Worked example: change in volume per atom and substitution energy of tungsten-doped crystals

Let us work through a set of 14 tungsten-doped crystals. Their change in volume per atom and substitution energy were calculated with the unnamed code at the HSE06 level and are listed below.

```
crystal,crystal structure,defect,change in volume (%),substitution energy (eV)
BaSi2,CdI2 type,"W-doped, cell of 27 atoms",-2.99,4.7
Sc2C,CdI2 type,"W-doped, cell of 27 atoms",-2.84,1.5
TaCo3,Cu3Au type,"W-doped, cell of 32 atoms",-0.55,1.3
Ta3Au,Pm-3n,"W-doped, cell of 32 atoms",-0.42,0.6
NbB2,P6/mmm,"W-doped, cell of 54 atoms",-0.32,2.2
Al5Mo,P6_322,"W-doped, cell of 36 atoms",0.02,0.5
TiPt3,Cu3Au type,"W-doped, cell of 32 atoms",0.24,4.0
ZnS,P6_3mc,"W-doped, cell of 32 atoms",0.48,4.9
VIr3,Cu3Au type,"W-doped, cell of 32 atoms",0.68,0.8
Ti4O5,I4/m,"W-doped, cell of 36 atoms",0.70,4.4
VIr,P4/mmm,"W-doped, cell of 32 atoms",0.81,0.5
CaF2,fluorite,"W-doped, cell of 24 atoms",1.65,10.5
Cr23C6,Fm-3m,"W-doped, cell of 29 atoms",1.65,-0.1
VB2,P6/mmm,"W-doped, cell of 24 atoms",1.93,2.1
```

There is no obvious tendency linking substitution energy and change in volume per atom among these crystals. The change in volume per atom ranges from -2.99 % for W-doped BaSi2 up to 1.93 % for W-doped VB2. The defects are neutral, and their energies are for atoms exchanged with the pure elements.